Table of lattice parameter a and formation energy for crystals of space group P-6m2 that contain carbon

The data set covers 7 crystals of space group P-6m2 that contain carbon. Their lattice parameter a and formation energy are computed values, from optB86b-vdW calculations run in VASP 6.6.1.

\begin{tabular}{lrr}
\hline
crystal & a (Å) & formation energy (eV/atom) \\
\hline
Zr5C2N3 & 3.1789 & -1.07 \\
TiWPC & 3.1766 & -0.68 \\
Nb5C2N3 & 3.0018 & -0.88 \\
Ta2W3C5 & 2.9591 & -0.26 \\
Ti5C2N3 & 2.9392 & -1.06 \\
W3Mo2C5 & 2.9129 & -0.23 \\
V2W3C5 & 2.8879 & -0.21 \\
\hline
\end{tabular}

At 3.1789 Å, the lattice parameter a of Zr5C2N3 is the largest in the table, whereas that of V2W3C5, at 2.8879 Å, is the smallest. As a rule, though not without exception, a higher formation energy is accompanied by a smaller lattice parameter a in this set. TiWPC and Ti5C2N3 go against this tendency. The formation energy of TiWPC is higher (−0.68 eV/atom compared with −1.06 eV/atom), but its lattice parameter a, at 3.1766 Å, is larger than the 2.9392 Å of Ti5C2N3.